### Calculated density of states near the Fermi level, maximum atomic spin moment and degree of spin polarisation near the Fermi level for crystals that contain chromium

Table of density of states near the Fermi level, maximum atomic spin moment and degree of spin polarisation near the Fermi level for 6 crystals that contain chromium. The calculations were done in FLEUR with PW91. The crystal structures were relaxed beforehand with PBEsol. The column for mean atomic mass is just taken from the formula, no calculation involved.

| crystal | structure | mean atomic mass (u) | DOS within 0.2 eV of the Fermi level (states/eV per atom) | max. spin moment of an atom (μB) | degree of spin polarisation (%) |
|---|---|---|---|---|---|
| TiCrN2 | P4/mmm | 32.0 | 0.3 | 2.220 | 13.7 |
| LaCrAsO | P4/nmm | 70.5 | 0.3 | 2.097 | 23.9 |
| ZrCr2N3 | I4/mmm | 39.5 | 0.4 | 2.405 | 24.1 |
| Cr3GaP | Pm-3m | 51.3 | 0.8 | 1.796 | 27.3 |
| CrNi3 | I4/mmm | 57.0 | 0.9 | 1.276 | 36.9 |
| CrN | rock salt | 33.0 | 1.2 | 1.959 | 63.3 |

In most cases the crystal with the higher degree of spin polarisation near the Fermi level also has the higher density of states near the Fermi level.